Below you'll find the Fermi velocity and density of states near the Fermi level of 13 crystals that contain copper. Everything was calculated in Elk 10.4.9 at the WC level. For the structures, we started from ones relaxed with PBEsol. The mean atomic mass is fixed by the formula alone and isn't an output of the calculations.

```
crystal   structure  mean atomic mass (u)  mean Fermi velocity (×10⁵ m/s)  DOS within 0.2 eV of the Fermi level (states/eV per atom)
Al3Cu    Cu3Au type                    36                           12.15                                                      0.357
AlCu3         Fm-3m                    54                           11.68                                                      0.270
AlCuSn         I4mm                    70                           11.58                                                      0.372
GaCuSn         I4mm                    84                           11.30                                                      0.396
Al2Cu        P4/mmm                    39                           10.85                                                      0.288
Al2Cu     CdI2 type                    39                           10.06                                                      0.244
AlCuAg         P3m1                    66                            9.23                                                      0.304
AlCu      CsCl type                    45                            8.58                                                      0.319
Cu3Pd    Cu3Au type                    74                            6.21                                                      0.378
NiCu3    Cu3Au type                    62                            4.40                                                      0.540
TiTaCu2        Pmmm                    89                            4.03                                                      0.921
TiCuAg         P3m1                    73                            3.36                                                      0.832
CoCu2      fluorite                    62                            1.54                                                      1.748
```

- Density of states near the Fermi level and Fermi velocity mostly pull in opposite directions in this table.
- One exception is Al3Cu against Al2Cu (CdI2 type): Al3Cu has the higher density of states near the Fermi level (0.357 states/eV per atom versus 0.244 states/eV per atom), but its Fermi velocity is higher, 12.15 ×10⁵ m/s versus 10.06 ×10⁵ m/s.
- Of all the crystals listed, CoCu2 comes out with the highest density of states near the Fermi level, 1.748 states/eV per atom, while Al2Cu (CdI2 type) has the lowest, 0.244 states/eV per atom.